# Minimum direct gap and effective electron mass for a set of crystals of space group Cm

Calculations with AM05 in VASP were performed for 11 crystals of space group Cm, and the resulting minimum direct gap and effective electron mass are collected in the table below. Prior to these calculations, all structures were relaxed with r2SCAN. The mean atomic mass is determined by the formula alone and does not come from the calculations.

| crystal | minimum direct gap (eV) | mean atomic mass (u) | electron mass (mₑ) |
|---|---|---|---|
| Cd4Te3S | 0.37 | 108.06 | 0.06 |
| AlIn5P6 | 0.92 | 65.58 | 0.08 |
| Zn4Te3S | 0.68 | 84.55 | 0.12 |
| Ge4SnTe5 | 0.49 | 104.72 | 0.23 |
| YSc4GaN6 | 0.36 | 35.21 | 0.24 |
| Mg4Te3S | 1.91 | 64.01 | 0.24 |
| GaAlN2 | 2.99 | 31.18 | 0.25 |
| YSc4InN6 | 0.50 | 38.97 | 0.27 |
| AlInBAs3 | 0.51 | 62.90 | 0.32 |
| AlInBP3 | 0.72 | 40.92 | 0.34 |
| B6AsN5 | 1.15 | 17.48 | 0.44 |

For most entries, a larger effective electron mass is accompanied by a lower mean atomic mass. An exception is found in AlInBAs3 and YSc4GaN6: AlInBAs3 has the larger effective electron mass of the two (0.32 mₑ against 0.24 mₑ), yet its mean atomic mass is higher than that of YSc4GaN6 (62.90 u against 35.21 u). In this set, the effective electron mass is largest for B6AsN5 and smallest for Cd4Te3S, with values of 0.44 mₑ and 0.06 mₑ. The mean effective electron mass is 0.37 mₑ among the 3 crystals that contain boron and 0.19 mₑ among those that do not.